I ran 10 crystals that contain tellurium through Elk at the LDA level. The table gives their minimum direct gaps. The structures were relaxed with rVV10 before these calculations. The mean atomic mass is not a result of the runs. It comes from the formula.

| crystal | minimum direct gap (eV) | mean atomic mass (u) |
|---|---|---|
| MoTe2 (R3m) | 0.99 | 117 |
| WTe2 (R3m) | 0.98 | 146 |
| ZnPbTe2 (P6_3mc) | 0.96 | 132 |
| MoTe2 (P6_3/mmc) | 0.93 | 117 |
| WTe2 (P6_3/mmc) | 0.88 | 146 |
| GeTe (R3m) | 0.83 | 100 |
| WMoTe4 (P-6m2) | 0.83 | 132 |
| PbTe (rock salt) | 0.76 | 167 |
| W2Te3Se (P3m1) | 0.75 | 138 |
| Ge2TeSe (Pmc2_1) | 0.53 | 88 |

The largest minimum direct gap in the table belongs to MoTe2 (R3m) (0.99 eV). The smallest belongs to Ge2TeSe (0.53 eV). Sorting by minimum direct gap doesn't put the mean atomic masses in any clear order.